Table of distance to the site's neighbours, change in volume per atom and density of states near the Fermi level for point defects in crystals that contain platinum

All values of distance to the site's neighbours, change in volume per atom and density of states near the Fermi level in this table come from PBEsol calculations performed with the unnamed code on 11 point defects in crystals that contain platinum.

\begin{tabular}{lrrrrr}
\hline
crystal & crystal structure & defect & mean distance to neighbours (Å) & change in volume (\%) & DOS within 0.4 eV of the Fermi level (states/eV per atom) \\
\hline
Ni2Pt2Si3Ge & Pm & 12.5\% Pd & 2.63 & -0.19 & 0.26 \\
Ni4Pt4Si5Ge3 & Pm & 12.5\% Ga & 2.71 & 0.95 & 0.33 \\
Pd2PtIrSi4 & Pm & 12.5\% Cd & 2.74 & 1.69 & 0.24 \\
PdPt4 & C2/m & 12.5\% Ni, +0.5\% biaxial strain in the (001) plane & 2.73 & -1.84 & 1.48 \\
Pt2PbO4 & P-1 & 12.5\% N & 1.94 & -0.44 & 0.34 \\
Pt3Sn4 & R-3m & 25\% Pb & 2.93 & 2.85 & 0.35 \\
Pt2Sn3 & P6\_3/mmc & 16.7\% Ga & 2.96 & -3.57 & 0.31 \\
PdPtSiGe & Pm & Au-doped, cell of 32 atoms & 2.73 & 0.76 & 0.29 \\
FeNi2Pt & Cmmm & 12.5\% Pd & 2.63 & 2.44 & 1.02 \\
TiPt3 & P6\_3/mmc & 8.33\% Au & 2.78 & 0.85 & 0.61 \\
PtSn2 & fluorite & Ni-doped, cell of 24 atoms & 2.72 & -1.36 & 0.37 \\
\hline
\end{tabular}

Comparing the distance to the site's neighbours with the density of states near the Fermi level across the table reveals no systematic trend. Of all entries, Pd2PtIrSi4 with 12.5% Cd has the lowest density of states near the Fermi level at 0.24 states/eV per atom, whereas PdPt4 with 12.5% Ni reaches 1.48 states/eV per atom, the highest density of states near the Fermi level listed. Splitting the table into the 4 crystals that contain silicon and the rest gives mean values of density of states near the Fermi level of 0.28 states/eV per atom and 0.64 states/eV per atom, respectively. The crystals Ni4Pt4Si5Ge3 with 12.5% Ga and PdPt4 with 12.5% Ni have almost the same distance to the site's neighbours, 2.71 Å and 2.73 Å, but clearly different values of density of states near the Fermi level, 0.33 states/eV per atom and 1.48 states/eV per atom.